Minimum direct gap and transverse speed of sound of crystals of space group P3m1

The table lists 16 crystals of space group P3m1 with their minimum direct gap and transverse speed of sound. We calculate all values with PBE in VASP.

```
crystal	minimum direct gap (eV)	transverse speed of sound (km/s)
RbKGeF6	5.782	1.48
Cd2HgSeS2	0.155	1.66
LiAgF2	1.831	1.72
Zn3HgTe4	0.252	1.75
SnPb2SeS2	0.145	1.79
Mg3Zn2CdTe6	1.069	1.80
Zn2Hg2SeS3	0.186	1.84
MgZn2Hg3S6	0.355	1.88
Be2Hg2SeS3	0.455	2.04
Al2GaSb2As	0.280	2.70
LuY2Ni3Sb3	0.944	2.72
InBSbP	0.407	2.95
Ga3As2P	0.506	3.04
ZrHfGeO6	2.254	3.09
Zn2Be2SeS3	2.058	3.23
Al2BAs3	0.311	3.45
```

The minimum direct gap of RbKGeF6 is 5.782 eV. This is the largest value here. The smallest value belongs to SnPb2SeS2, at 0.145 eV. The minimum direct gap neither rises nor falls in any clear way with the transverse speed of sound here.

Not every crystal here is known to be makeable. These calculations do not settle that, and some crystals exist only on paper.